The table lists the band gap and ionisation energy of 19 sheets that contain sulfur, calculated with rev-vdW-DF2 in CP2K. The crystal structures were relaxed beforehand with PBE+D3(BJ).

```
crystal	form	band gap (eV)	ionisation energy (eV)
Hf3TiS8	2 layers	0.594	6.38
W2Se3S	2 layers	1.308	5.39
ZnPS3	2 layers	2.035	5.95
Hf2TiS6	single layer	0.585	6.35
ZrSnS4	single layer	0.201	6.75
HfS2	2 layers	1.191	6.54
WS2	3 layers	1.111	5.26
Zr2HfS6	single layer	1.124	6.69
In3Se2S	2 layers	1.049	5.83
PtSn2Se4S2	single layer	1.035	5.91
NbReMo2S8	single layer	1.119	5.61
ZrHfSn2S8	2 layers	1.220	6.82
Pt3SnSe6S2	2 layers	0.638	5.45
MoS2	2 layers	1.190	5.59
ZrHfS4	single layer	1.123	6.60
ZrHf2Ti2S10	2 layers	0.534	6.37
Hf3Se5S	2 layers	0.601	5.76
ReSeS	2 layers	1.265	5.32
HfPtS4	2 layers	0.988	6.19
```

Sorting by band gap gives no recognisable order in ionisation energy. Averaged over the 5 crystals that contain zirconium, the ionisation energy is 6.65 eV. For the remaining crystals it is 5.82 eV. The band gap hardly separates WS2 (1.111 eV) from Zr2HfS6 (1.124 eV). Their ionisation energy does: 5.26 eV against 6.69 eV. Of all entries, ZrHfSn2S8 has the highest ionisation energy, at 6.82 eV, and WS2 the lowest, at 5.26 eV.